Below are calculated values of band gap and formation energy for 7 crystals of space group P4/mmm that contain sulfur. The calculations used r2SCAN in GPAW 26.7.0. The column of mean atomic mass comes from the formula, not from the calculations.

\begin{tabular}{lrrr}
\hline
crystal & band gap (eV) & mean atomic mass (u) & formation energy (eV/atom) \\
\hline
HfPbSO2 & 1.76 & 90 & -2.183 \\
HfSnSO2 & 0.95 & 72 & -2.036 \\
HfGeSO2 & 0.78 & 63 & -1.796 \\
GePb3S4 & 0.40 & 103 & -0.506 \\
GaInS2 & 0.00 & 62 & -0.505 \\
TlCu4S3 & 0.00 & 69 & -0.309 \\
CdSnS2 & 0.00 & 74 & -0.544 \\
\hline
\end{tabular}

HfGeSO2 0.78 eV, HfSnSO2 0.95 eV, HfPbSO2 1.76 eV: one element is replaced by the one below it in the same group. The band gap goes up every time. In this table, the formation energy tends to be lower where the band gap is larger. GePb3S4 has a larger band gap than CdSnS2, at 0.40 eV against 0.00 eV. Yet its formation energy is higher, at -0.506 eV/atom against -0.544 eV/atom. The mean band gap is 1.16 eV for the 3 crystals that contain oxygen. It is 0.10 eV for the remaining ones. Whether each of these crystals can be made is not shown by the calculations. Some are known only in theory.